The table lists the surface energy and mean nearest-neighbour distance of 9 films with (11-20) faces. All values were calculated with PET-MAD-S 1.6 in UPET 0.3.1.

| crystal | crystal structure | film | surface energy (J/m²) | mean nearest-neighbour distance (Å) |
|---|---|---|---|---|
| CoPtO2(11-20) | R-3m | 7.1 Å | 2.1 | 1.8879 |
| VWN2(11-20) | P-6m2 | 8.5 Å | 2.9 | 2.0425 |
| WMoC(11-20) | P3m1 | 4.6 Å | 3.4 | 2.0660 |
| InBP2(11-20) | R3m | 7.3 Å | 0.3 | 2.0852 |
| In2CS(11-20) | P3m1 | 5.7 Å | 0.9 | 2.2411 |
| Li4CdP2(11-20) | R-3m | 10.9 Å | 0.6 | 2.4430 |
| CdHgTeS(11-20) | P3m1 | 8.7 Å | 0.1 | 2.5703 |
| SnPbSeS(11-20) | R3m | 6.3 Å | 0.5 | 2.6553 |
| AlIn2Sb3(11-20) | P3m1 | 9.0 Å | 0.5 | 2.7338 |

On the whole, the surface energy is lower in crystals whose mean nearest-neighbour distance is larger. The trend is not without exceptions. WMoC(11-20) is an exception. Its mean nearest-neighbour distance is larger than that of CoPtO2(11-20) (2.0660 Å against 1.8879 Å). Yet its surface energy, 3.4 J/m², is higher than that of CoPtO2(11-20), 2.1 J/m². The surface energy ranges from 0.1 J/m² for CdHgTeS(11-20) to 3.4 J/m² for WMoC(11-20).